For 9 crystals of space group P2 that contain bromine, band gap and lattice parameter c were computed. The method was PBE+D3(BJ), and the program was GPAW. The table shows the results.

| crystal | band gap (eV) | c (Å) |
|---|---|---|
| HfTiBr6Cl2 | 1.793 | 6.410 |
| ZrHfBr4Cl4 | 2.892 | 6.441 |
| YTaBr8 | 1.400 | 6.616 |
| YTaBr4Cl4 | 1.332 | 6.379 |
| HfTiBr8 | 1.718 | 6.568 |
| ZrHfBr8 | 2.761 | 6.679 |
| ZrBr2Cl2 | 2.782 | 6.435 |
| Zn2AsBr | 0.429 | 9.385 |
| VSbBr8 | 0.237 | 6.564 |

The band gap and the lattice parameter c show no clear relation in this table.